### Lithium interstitials and their maximum shift of a host atom and defect formation energy

The following table gives calculated values for the maximum shift of a host atom and defect formation energy of 18 lithium interstitials. All values come from MACE-MPA-0 calculations performed in MACE.

\begin{tabular}{lrrrr}
\hline
crystal & crystal structure & defect & max. shift of a host atom (Å) & defect formation energy (eV) \\
\hline
BN & wurtzite & Li interstitial, +1.5\% biaxial strain in the (0001) plane, cell of 49 atoms & 0.093 & 4.57 \\
MgZnAl4O8 & F-43m & Li interstitial, cell of 29 atoms & 0.303 & 1.82 \\
SiC & P6\_3mc & Li interstitial, cell of 49 atoms & 0.069 & 1.63 \\
SiGe3Sn2N8 & C2/m & Li interstitial, cell of 29 atoms & 0.265 & 0.89 \\
Cs2Rb2BrCl3 & Pmm2 & Li interstitial, +0.8\% biaxial strain in the (100) plane, cell of 33 atoms & 0.906 & 0.25 \\
ZrHf2TiO8 & P-42m & Li interstitial, cell of 25 atoms & 0.117 & 0.24 \\
Zr3TiO8 & I-42m & Li interstitial, cell of 25 atoms & 0.188 & 0.11 \\
Al3InP4 & P-43m & Li interstitial, cell of 33 atoms & 0.105 & -0.04 \\
MgZn5O6 & P3m1 & Li interstitial, cell of 37 atoms & 0.213 & -0.11 \\
Mg4TeSe2S & Cm & Li interstitial, cell of 33 atoms & 0.180 & -0.21 \\
Si & Cmcm & Li interstitial, cell of 37 atoms & 0.037 & -0.38 \\
GaInAs2 & P-4m2 & Li interstitial, cell of 33 atoms & 0.068 & -0.39 \\
La2ReO5 & P4/n & Li interstitial, cell of 33 atoms & 0.295 & -0.40 \\
AlInAsP & Pmm2 & Li interstitial, cell of 33 atoms & 0.124 & -0.40 \\
AlInCu2O4 & R-3m & Li interstitial, cell of 33 atoms & 0.300 & -0.51 \\
LiCrSeS & R3m & Li interstitial, cell of 29 atoms & 0.468 & -0.57 \\
ZnIn2S4 & spinel & Li interstitial, cell of 29 atoms & 0.240 & -0.91 \\
SnO2 & I4\_1/amd & Li interstitial, cell of 31 atoms & 0.138 & -1.43 \\
\hline
\end{tabular}

Among the crystals in the table, the Li interstitial in BN has the highest defect formation energy, at 4.57 eV, while the Li interstitial in SnO2 has the lowest, at −1.43 eV. Within this set, the maximum shift of a host atom does not follow the defect formation energy in any recognizable way. All defects considered are neutral, with energies given for atoms exchanged with the pure elements.